The table lists the effective electron masses of 9 crystals that contain indium, as calculated with TPSS in VASP 6.6.1. Structural relaxation was carried out in advance with r2SCAN. Mean atomic masses are obtained from the formulas alone and were not calculated.

| crystal | electron mass (mₑ) | mean atomic mass (u) |
|---|---|---|
| Sc2Al3InN6 (Cm) | 0.579 | 30.8 |
| Sc2GaInO6 (R3) | 0.422 | 37.0 |
| YSc2InN4 (Cmmm) | 0.300 | 43.7 |
| Sr2In2O5 (Ima2) | 0.298 | 53.9 |
| In2O3 (Pbcn) | 0.142 | 55.5 |
| Al5InSb5As (Cm) | 0.104 | 77.8 |
| Al5InSb5As (Pm) | 0.102 | 77.8 |
| Al2Ga3InAs5P (Cm) | 0.063 | 65.3 |
| Al2In3Sb5 (C2) | 0.035 | 100.7 |

Among the crystals listed, Sc2Al3InN6 has the largest effective electron mass, at 0.579 mₑ, and Al2In3Sb5 the smallest, at 0.035 mₑ. Where the mean atomic mass is higher, the effective electron mass is, as a rule, smaller.

This tendency is not followed by Al5InSb5As (Cm) and Al2Ga3InAs5P. Although Al5InSb5As (Cm) has the higher mean atomic mass (77.8 u against 65.3 u), its effective electron mass is larger (0.104 mₑ against 0.063 mₑ). Averaged over the 3 crystals that contain scandium, the effective electron mass is 0.434 mₑ. For the other crystals the average is 0.124 mₑ.